For 11 crystals that contain yttrium, density and volume per atom were computed using LDA in VASP, and the results are collected below.

| crystal | structure | density (g/cm³) | volume per atom (Å³) |
|---|---|---|---|
| RbYAl8 | C2/m | 3.112 | 20.8 |
| YAl4GaN6 | P3m1 | 4.236 | 11.5 |
| YScB2N4 | P2/m | 4.584 | 9.6 |
| Y4As2S3 | P-6m2 | 4.621 | 24.0 |
| Y3MgN | Pm-3m | 4.656 | 21.8 |
| Y2ScAlO6 | P-6m2 | 4.698 | 12.2 |
| Y4As2Se3 | P-6m2 | 5.261 | 26.0 |
| Y4As2Te3 | P-6m2 | 5.560 | 29.5 |
| Y4As2O3 | P-6m2 | 5.662 | 18.0 |
| LuYAl2O6 | P-3m1 | 6.186 | 11.1 |
| YScPt2Bi2 | P-4m2 | 11.362 | 22.9 |

The density ranges from 3.112 g/cm³ for RbYAl8 to 11.362 g/cm³ for YScPt2Bi2. No clear relation between volume per atom and density shows up in this table. Mean atomic mass over volume per atom gives the density. Taking u and Å³ and multiplying by 1.6605 yields g/cm³. No steady trend in density appears down the group in Y4As2O3 5.662 g/cm³, Y4As2S3 4.621 g/cm³, Y4As2Se3 5.261 g/cm³, Y4As2Te3 5.560 g/cm³. The 3 crystals that contain scandium have a mean density of 6.881 g/cm³. The others average 4.912 g/cm³.